Results for crystals that contain oxygen: effective hole mass, effective electron mass and minimum direct gap

The table lists effective hole mass, effective electron mass and minimum direct gap for 14 crystals that contain oxygen, calculated with r2SCAN in VASP. The crystal structures were relaxed beforehand with PBE+D3(BJ).

| crystal | structure | hole mass (mₑ) | electron mass (mₑ) | minimum direct gap (eV) |
|---|---|---|---|---|
| CdSnO2 | P2_1/m | 0.9 | 0.4 | 1.16 |
| SrO | P4/nmm | 1.5 | 0.4 | 3.93 |
| MgCdSnO3 | P4mm | 0.7 | 0.4 | 1.44 |
| MgCd2Sn3O6 | P4mm | 0.9 | 1.2 | 0.94 |
| CdPbO2 | P2_1/m | 0.9 | 0.4 | 1.15 |
| Cd3Sn5O8 | Imm2 | 0.5 | 1.3 | 0.43 |
| ZnSnO2 | Imma | 0.9 | 0.3 | 2.12 |
| AgSbO2 | P4mm | 0.7 | 0.5 | 1.29 |
| ZnCdSnO3 | P4mm | 0.8 | 0.3 | 1.05 |
| BaO | P4/nmm | 1.6 | 0.8 | 4.21 |
| WMoO4 | P-6m2 | 0.5 | 0.6 | 1.47 |
| ScGaO3 | P3m1 | 1.1 | 0.3 | 2.25 |
| PbO | P4/nmm | 2.7 | 0.3 | 2.53 |
| MgAl2SiO6 | P-3m1 | 1.3 | 0.5 | 2.07 |

The data show a tendency for a larger minimum direct gap to go with a larger effective hole mass. Compare WMoO4 (minimum direct gap 1.47 eV, effective hole mass 0.5 mₑ) with MgCd2Sn3O6 (minimum direct gap 0.94 eV, effective hole mass 0.9 mₑ). Here the crystal with the larger minimum direct gap has the smaller effective hole mass. Another exception occurs for MgCdSnO3 relative to CdPbO2. Minimum direct gap: 1.44 eV for MgCdSnO3, 1.15 eV for CdPbO2, so the minimum direct gap of MgCdSnO3 is larger. Effective hole mass: 0.7 mₑ for MgCdSnO3, 0.9 mₑ for CdPbO2, so the effective hole mass of MgCdSnO3 is smaller. For the subset of 6 crystals that contain cadmium, the average minimum direct gap is 1.03 eV. The complementary subset averages 2.48 eV. Minimum direct gap ranges from 0.43 eV for Cd3Sn5O8 to 4.21 eV for BaO.